GPAW 26.7.0 calculations at the HSE06@PBE level were carried out for 16 crystals that contain oxygen, and the resulting minimum direct gaps are tabulated below. All crystal structures had first been relaxed with PBE before the values were calculated. The mean atomic mass given in the table is derived from the formula, not from the calculations.

\begin{tabular}{lrrr}
\hline
crystal & structure & mean atomic mass (u) & minimum direct gap (eV) \\
\hline
LiIO4 & I4\_1/a & 32.97 & 4.306 \\
CaZrO3 & Cm & 35.86 & 5.004 \\
MgZn5O6 & P3m1 & 37.27 & 2.688 \\
Na2PtO6 & R-3 & 37.45 & 3.144 \\
CaLaAlO4 & I4mm & 38.57 & 5.352 \\
KNbSO2 & P4mm & 39.21 & 3.198 \\
TaAlO4 & I4\_1/a & 45.32 & 5.565 \\
SrZrO3 & Imma & 45.37 & 5.574 \\
Cs2Al2SO3 & R-3m & 49.98 & 4.774 \\
LaGaO3 & cubic perovskite & 51.33 & 5.279 \\
TaSbO5 & C2/m & 54.67 & 3.735 \\
Ba2SrSn3O9 & P-3m1 & 57.49 & 2.454 \\
AgReO4 & I4\_1/a & 59.68 & 4.319 \\
Hf3SnO8 & Pmm2 & 65.18 & 4.274 \\
CsYHf2O6 & P4/mmm & 67.48 & 5.048 \\
BaHgO2 & R-3m & 92.48 & 4.192 \\
\hline
\end{tabular}

Of all entries, the minimum direct gap is largest for SrZrO3 (5.574 eV) and smallest for Ba2SrSn3O9 (2.454 eV). No systematic connection is found between the mean atomic mass and the minimum direct gap of the crystals listed. A close match in the mean atomic mass is found between CaLaAlO4 and KNbSO2 (38.57 u and 39.21 u). Their minimum direct gaps, 5.352 eV and 3.198 eV, are clearly apart.